**The net spin moment per atom and mean nearest-neighbour distance of crystals of two elements**

This table covers 6 crystals of two elements. Their net spin moment per atom and mean nearest-neighbour distance were obtained from calculations with optB88-vdW in SIESTA.

\begin{tabular}{lrrr}
\hline
crystal & structure & net moment per atom (μB) & mean nearest-neighbour distance (Å) \\
\hline
MnCl2 & R-3m & 1.67 & 2.549 \\
CoCl2 & fluorite & 1.00 & 2.649 \\
CoCl2 & CdI2 type & 1.00 & 2.444 \\
CoCu & P3m1 & 0.77 & 2.473 \\
CuCl2 & R-3m & 0.32 & 2.458 \\
CrCl2 & Pnn2 & 0.00 & 2.376 \\
\hline
\end{tabular}

Where the net spin moment per atom is larger, the mean nearest-neighbour distance is usually larger too. One departure from the trend concerns CoCl2 (CdI2 type) and CoCu. The net spin moment per atom is 1.00 μB for CoCl2 (CdI2 type) and 0.77 μB for CoCu, while the mean nearest-neighbour distance is 2.444 Å and 2.473 Å respectively, so the mean nearest-neighbour distance of CoCl2 (CdI2 type) is smaller. MnCl2 shows the largest net spin moment per atom in the table (1.67 μB), while CrCl2 shows the smallest net spin moment per atom (0.00 μB).